**Densities of states near the Fermi level of crystals of space group P-6m2 that contain chlorine**

Below are densities of states near the Fermi level of 6 crystals of space group P-6m2 that contain chlorine, calculated with r2SCAN+rVV10 using VASP. The crystal structures were relaxed beforehand with PBE+D3(BJ). The column of mean atomic mass is taken from the formulas alone. Not every crystal listed is known to be makeable. Calculations of this kind cannot decide that, and some exist only on paper.

```
crystal     mean atomic mass (u)  DOS within 0.2 eV of the Fermi level (states/eV per atom)
VWAs2Cl2                    75.9                                                      0.564
WMoP2Cl2                    68.8                                                      0.640
TaMoN2Cl2                   62.6                                                      0.459
TaMoP2Cl2                   68.3                                                      0.626
TaMoSb2Cl2                  98.6                                                      0.571
TaMoAs2Cl2                  82.9                                                      0.608
```

Mean atomic mass does not follow density of states near the Fermi level in any clear way here. The series TaMoN2Cl2 0.459 states/eV per atom, TaMoP2Cl2 0.626 states/eV per atom, TaMoAs2Cl2 0.608 states/eV per atom, TaMoSb2Cl2 0.571 states/eV per atom replaces one element by the next one down its group. The density of states near the Fermi level goes up at some steps and down at others. VWAs2Cl2 and TaMoSb2Cl2 have nearly the same density of states near the Fermi level, 0.564 states/eV per atom and 0.571 states/eV per atom, but clearly different mean atomic masses, 75.9 u and 98.6 u.